# Computed formation energy, mean nearest-neighbour distance and density for crystals that contain ruthenium

Below are formation energy, mean nearest-neighbour distance and density of 14 crystals that contain ruthenium. The values come from PBEsol calculations run in VASP.

| crystal | structure | formation energy (eV/atom) | mean nearest-neighbour distance (Å) | density (g/cm³) |
|---|---|---|---|---|
| Ta3RuO8 | R-3 | -2.26 | 2.02 | 10.301 |
| CoNiRuSi6 | P3m1 | -0.47 | 2.32 | 5.337 |
| Ni3RuSi8 | C2/m | -0.46 | 2.34 | 5.174 |
| ZnCoRuSi | F-43m | -0.39 | 2.48 | 8.952 |
| Ru2Ge3 | P-4c2 | -0.38 | 2.40 | 9.262 |
| RuTe2 | Pnnm | -0.35 | 2.61 | 8.766 |
| Al5Ru | I4/mcm | -0.31 | 2.55 | 3.983 |
| NiRuGe2 | P2_1/m | -0.31 | 2.40 | 9.113 |
| CaRu4Sb12 | Im-3 | -0.30 | 2.66 | 7.934 |
| Al6NiCu4Ru | P2/m | -0.26 | 2.48 | 5.893 |
| Al5Ru3Mo3 | Cm | -0.19 | 2.59 | 7.557 |
| PdRuGe | P6_3/mmc | -0.11 | 2.54 | 11.022 |
| Ni3Ru5 | Pmm2 | 0.13 | 2.56 | 11.430 |
| AgRu | Ama2 | 0.59 | 2.61 | 11.479 |

Formation energy ranges from -2.26 eV/atom for Ta3RuO8 to 0.59 eV/atom for AgRu. As a rule, the mean nearest-neighbour distance is larger in crystals whose formation energy is higher. An exception: PdRuGe has a higher formation energy than RuTe2 (-0.11 eV/atom, -0.35 eV/atom), while its mean nearest-neighbour distance of 2.54 Å is smaller than the 2.61 Å of RuTe2.